Calculated values of maximum zone-centre phonon frequency without LO shift, volume per atom and density across crystals of two elements

What follows is a table of maximum zone-centre phonon frequency without LO shift, volume per atom and density for 8 crystals of two elements, computed with the unnamed plane-wave code at the rVV10 level. The mean atomic mass is included for reference and comes from the formula, not from the calculations.

| crystal | structure | max. phonon at Γ, no LO shift (cm⁻¹) | volume per atom (Å³) | mean atomic mass (u) | density (g/cm³) |
|---|---|---|---|---|---|
| C5F4 | P2_1/c | 1627.8 | 11.988 | 15 | 2.1 |
| BN | Fmm2 | 1326.4 | 9.170 | 12 | 2.2 |
| Sn2S3 | Pnma | 293.9 | 24.523 | 67 | 4.5 |
| MoSe3 | P2_1/m | 350.5 | 27.788 | 83 | 5.0 |
| TeC | P2_13 | 340.4 | 21.104 | 70 | 5.5 |
| CrTe2 | P-3m1 | 217.5 | 26.666 | 102 | 6.4 |
| MoTe2 | R3m | 268.8 | 26.657 | 117 | 7.3 |
| ZnAu | CsCl type | 125.5 | 16.570 | 131 | 13.1 |

The maximum zone-centre phonon frequency without LO shift ranges from 125.5 cm⁻¹ for ZnAu up to 1627.8 cm⁻¹ for C5F4. As a rule, though not without exceptions, the crystals whose density is higher are those whose maximum zone-centre phonon frequency without LO shift is lower. An example that runs the other way is MoSe3, whose density of 5.0 g/cm³ is higher than the 4.5 g/cm³ of Sn2S3, while its maximum zone-centre phonon frequency without LO shift, 350.5 cm⁻¹, is higher than the 293.9 cm⁻¹ found for Sn2S3.